**Distance to the site's neighbours, gap between filled and empty levels and change in volume per atom across a set of gallium-doped crystals that contain phosphorus**

For 12 gallium-doped crystals that contain phosphorus we list here the distance to the site's neighbours, gap between filled and empty levels and change in volume per atom, which were obtained from calculations with r2SCAN, carried out in VASP.

| crystal | crystal structure | defect | mean distance to neighbours (Å) | gap between filled and empty levels (eV) | change in volume (%) |
|---|---|---|---|---|---|
| Al3As2P | I-4m2 | Ga-doped, cell of 30 atoms | 2.450 | 1.8 | -0.03 |
| Al5As2P3 | R3m | Ga-doped, cell of 30 atoms | 2.414 | 1.7 | -0.05 |
| AlInAsP | P3m1 | Ga-doped, cell of 36 atoms | 2.463 | 1.2 | -0.10 |
| Al4SbP3 | Cm | Ga-doped, cell of 32 atoms | 2.433 | 1.0 | -0.08 |
| In4AsP3 | R3m | Ga-doped, cell of 32 atoms | 2.428 | 0.7 | -1.41 |
| In2AsP | R3m | Ga-doped, cell of 28 atoms | 2.446 | 0.5 | -1.55 |
| B2PN | R3m | Ga-doped, cell of 52 atoms | 1.859 | 0.4 | 2.90 |
| AlIn3Sb2P2 | Cm | Ga-doped, cell of 32 atoms | 2.533 | 0.3 | 0.10 |
| CdSnP2 | I-42d | Ga-doped, cell of 40 atoms | 2.377 | 0.0 | -1.31 |
| SrCd2AsP | P4mm | Ga-doped, cell of 30 atoms | 2.895 | 0.0 | -0.63 |
| MgSnAsP | I2_12_12_1 | Ga-doped, cell of 32 atoms | 2.427 | 0.0 | -1.37 |
| CdSiP2 | I-42d | Ga-doped, cell of 32 atoms | 2.344 | 0.0 | 0.86 |

A similar distance to the site's neighbours does not imply a similar gap between filled and empty levels, as Ga-doped Al5As2P3 and Ga-doped MgSnAsP show: their distances to the site's neighbours of 2.414 Å and 2.427 Å nearly coincide, while their gaps between filled and empty levels are 1.7 eV and 0.0 eV. If one sets the gap between filled and empty levels against the distance to the site's neighbours, no consistent pattern emerges for these crystals. Grouping the crystals shows a mean gap between filled and empty levels of 1.2 eV for the 5 that contain aluminium, set against 0.2 eV for all the others.